Calculated values of lattice parameter b, lattice parameter c and formation energy are reported here for 7 crystals of space group Pbca that contain antimony. They were obtained with VASP at the PBE level. The mean atomic mass listed in the table is not a calculated quantity but follows directly from the chemical formula.

| crystal | mean atomic mass (u) | b (Å) | c (Å) | formation energy (eV/atom) |
|---|---|---|---|---|
| NiSnSb | 99.72 | 6.66 | 11.435 | −0.171 |
| CoSiSb | 69.59 | 6.33 | 11.300 | −0.132 |
| CoGeSb | 84.44 | 6.29 | 11.250 | −0.090 |
| NiSiSb | 69.51 | 6.21 | 10.828 | −0.190 |
| VIrSb | 121.64 | 7.25 | 9.435 | −0.046 |
| CdSb | 117.09 | 8.42 | 8.721 | −0.043 |
| ZnSb | 93.57 | 7.82 | 8.216 | −0.024 |

Across the table, the formation energy is highest for ZnSb (−0.024 eV/atom) and lowest for NiSiSb (−0.190 eV/atom). On the whole, the lattice parameter b tends to be larger where the formation energy is higher. A comparison of CoGeSb and NiSnSb runs against this tendency. CoGeSb has the higher formation energy of the two (−0.090 eV/atom against −0.171 eV/atom), while its lattice parameter b (6.29 Å) is smaller than that of NiSnSb (6.66 Å).